## Results for crystals with the half-Heusler structure: density of states near the Fermi level and Fermi velocity

This table collects the density of states near the Fermi level and Fermi velocity of 13 crystals with the half-Heusler structure. The values come from WC calculations carried out in Elk. Prior to the calculations, each structure was relaxed using PBEsol. Mean atomic masses are taken from the formulas, not from the calculations.

| crystal | DOS within 0.2 eV of the Fermi level (states/eV per atom) | mean Fermi velocity (×10⁵ m/s) | mean atomic mass (u) |
|---|---|---|---|
| NbCoSb | 1.513 | 2.105 | 91.20 |
| CoNiSi | 1.451 | 2.092 | 48.57 |
| TiNiSb | 1.206 | 2.318 | 76.11 |
| HfWSi | 0.879 | 2.166 | 130.14 |
| HfPdSn | 0.695 | 5.640 | 134.54 |
| HfPtSn | 0.626 | 6.363 | 164.09 |
| NiPtSi | 0.598 | 6.748 | 93.95 |
| NiSiAs | 0.582 | 5.830 | 53.90 |
| NiPdSi | 0.577 | 6.972 | 64.40 |
| HfAgSn | 0.548 | 5.089 | 135.02 |
| PdSiAs | 0.532 | 6.856 | 69.81 |
| AlCuRh | 0.452 | 5.739 | 64.48 |
| AlCuAg | 0.381 | 11.463 | 66.13 |

The highest density of states near the Fermi level in the table belongs to NbCoSb (1.513 states/eV per atom), the lowest to AlCuAg (0.381 states/eV per atom). A higher density of states near the Fermi level generally goes with a lower Fermi velocity. Compare HfPtSn and HfAgSn. The density of states near the Fermi level is higher for HfPtSn (0.626 states/eV per atom) than for HfAgSn (0.548 states/eV per atom), while the Fermi velocity is higher for HfPtSn (6.363 ×10⁵ m/s) than for HfAgSn (5.089 ×10⁵ m/s).